Listed here are the Drude plasma energy, phonon-limited resistivity at 300 K, lattice parameter b and formation energy of 11 crystals of space group Fmm2. All values were obtained from PBEsol calculations run in the unnamed code.

```
crystal,Drude plasma energy (eV),resistivity from phonons at 300 K (μΩ cm),b (Å),formation energy (eV/atom)
ZrHfTa2Si2,3.996,27,9.0633,-0.714
Zr3MoSi2,3.454,40,8.7805,-0.703
Ti3MoSi2,3.426,39,8.3731,-0.693
Zr3WSi2,3.695,35,8.7862,-0.663
ZrTa2NbSi2,3.979,32,8.8787,-0.660
HfTa3Si2,3.883,32,8.8385,-0.643
ZrTa2MoSi2,2.827,46,8.7447,-0.574
Ta3MoSi2,3.876,50,8.5511,-0.534
Ta3WSi2,3.977,46,8.5520,-0.490
V3MoSi2,3.612,62,8.1240,-0.453
V3WSi2,3.583,65,8.1422,-0.421
```

Where a crystal has a larger lattice parameter b than another, its phonon-limited resistivity at 300 K is in most cases lower. A counterexample is given by ZrTa2MoSi2 and Ti3MoSi2. Although ZrTa2MoSi2 has the larger lattice parameter b (8.7447 Å against 8.3731 Å), a higher phonon-limited resistivity at 300 K is obtained for it (46 μΩ cm against 39 μΩ cm).